### Films that contain oxygen, calculated ionisation energy, band gap and electron affinity

Below are 7 films that contain oxygen with their ionisation energy, band gap and electron affinity. Each value was computed in SIESTA 5.4.2 at the PW91 level. Structures come from an earlier relaxation with PBEsol.

| crystal | crystal structure | film | ionisation energy (eV) | band gap (eV) | electron affinity (eV) |
|---|---|---|---|---|---|
| RhAgO2(10-10) | P6_3/mmc | 5.3 Å | 4.75 | 0.26 | 4.486 |
| Ta2O5(010) | Cmmm | 13.0 Å | 5.37 | 0.84 | 4.537 |
| RbKCu2O4(010) | Amm2 | 4.7 Å | 3.00 | 0.85 | 2.148 |
| MgZnO2(010) | C2/m | 7.5 Å | 4.44 | 0.94 | 3.500 |
| ScZnInO4(11-20) | R3m | 6.8 Å | 5.39 | 1.96 | 3.433 |
| V2Zn2O7(110) | C2/m | 15.1 Å | 7.17 | 2.21 | 4.958 |
| HfO2(001) | P2_1/c | 7.8 Å | 7.05 | 4.24 | 2.812 |

Of all entries, V2Zn2O7(110) shows the highest ionisation energy, 7.17 eV. At the other end is RbKCu2O4(010), with 3.00 eV. In most cases, where the ionisation energy is higher, the band gap is larger. Compare RhAgO2(10-10) and RbKCu2O4(010). RhAgO2(10-10) has the higher ionisation energy, 4.75 eV against 3.00 eV. Its band gap, 0.26 eV, is still smaller than the 0.85 eV of RbKCu2O4(010). V2Zn2O7(110) and HfO2(001) nearly match in ionisation energy (7.17 eV, 7.05 eV). In band gap they are well apart (2.21 eV, 4.24 eV).